# Net spin moments per atom for a set of crystals that contain niobium

For 11 crystals that contain niobium, the net spin moments per atom were calculated with FLEUR at the WC level and are given in the table. Before the calculations, the structures were relaxed using PBE. The mean atomic mass depends only on the formula and is therefore not a calculated result.

| crystal | net moment per atom (μB) | mean atomic mass (u) |
|---|---|---|
| Hf3NbFe8 (P3m1) | 0.9 | 89.6 |
| NbFe2 (P6_3/mmc) | 0.7 | 68.2 |
| NbCrO4 (Cmmm) | 0.5 | 34.8 |
| TaNb2VO8 (P-1) | 0.3 | 45.5 |
| TiNbV2O8 (Cmm2) | 0.2 | 30.9 |
| Nb2MnFe (P4/mmm) | 0.2 | 74.1 |
| NbVC2 (P-6m2) | 0.1 | 42.0 |
| Nb3VN4 (Pm-3m) | 0.1 | 48.2 |
| TiNbN2 (P-6m2) | 0.0 | 42.2 |
| NbCo6W (P-6m2) | 0.0 | 78.8 |
| TiNb2Co9 (Cmmm) | 0.0 | 63.7 |

Averaged over the 3 crystals that contain iron, the net spin moment per atom is 0.6 μB, compared with 0.1 μB for the remaining crystals. The values show no clear connection between mean atomic mass and net spin moment per atom.